Comparison of crystals that contain selenium by density of states near the Fermi level and mean nearest-neighbour distance

The table below lists the density of states near the Fermi level and mean nearest-neighbour distance of 10 crystals that contain selenium. All values were calculated with LDA in CP2K 2026.2.

\begin{tabular}{lrrr}
\hline
crystal & structure & DOS within 0.2 eV of the Fermi level (states/eV per atom) & mean nearest-neighbour distance (Å) \\
\hline
ScSe & wurtzite & 1.7 & 2.57 \\
FeSe & Pnma & 0.8 & 2.29 \\
ZnSe2 & CdI2 type & 0.6 & 2.55 \\
SnTeSe & P3m1 & 0.5 & 2.86 \\
Hg2TeSe & C2/m & 0.4 & 2.82 \\
Ni3Se2 & R32 & 0.4 & 2.32 \\
Cd4TeSe3 & P4/mmm & 0.3 & 2.78 \\
CsGaSeO & Pmm2 & 0.2 & 2.27 \\
Zn2GaCuSe4 & R3m & 0.2 & 2.39 \\
Cd4SnSeS4 & R3m & 0.1 & 2.72 \\
\hline
\end{tabular}

The mean nearest-neighbour distance does not appear to depend in any clear way on the density of states near the Fermi level for these crystals.